## Results for crystals that contain fluorine: band gap and electronic permittivity

Calculated band gap and electronic permittivity are given for 6 crystals that contain fluorine. The calculations used LDA and were run in VASP. The calculations were performed on structures previously relaxed with PBEsol. The column of mean atomic mass is included for reference and is determined by composition alone. Band gaps from LDA are usually smaller than measured values.

```
crystal          mean atomic mass (u)  band gap (eV)  electronic relative permittivity
MgF2 (fluorite)                 20.77            6.1                             2.126
CaMgF4 (P4/mmm)                 23.40            6.1                             2.259
CaF2 (fluorite)                 26.02            7.1                             2.330
CsKPdF6 (F-43m)                 43.60            2.2                             2.361
Cs2PdF6 (Fm-3m)                 54.03            2.1                             2.399
Tl2SiF6 (Fm-3m)                 61.20            4.7                             2.683
```

In this table the electronic permittivity is highest for Tl2SiF6 and lowest for MgF2, with values of 2.683 and 2.126. Ranking by mean atomic mass reproduces the ranking by electronic permittivity exactly.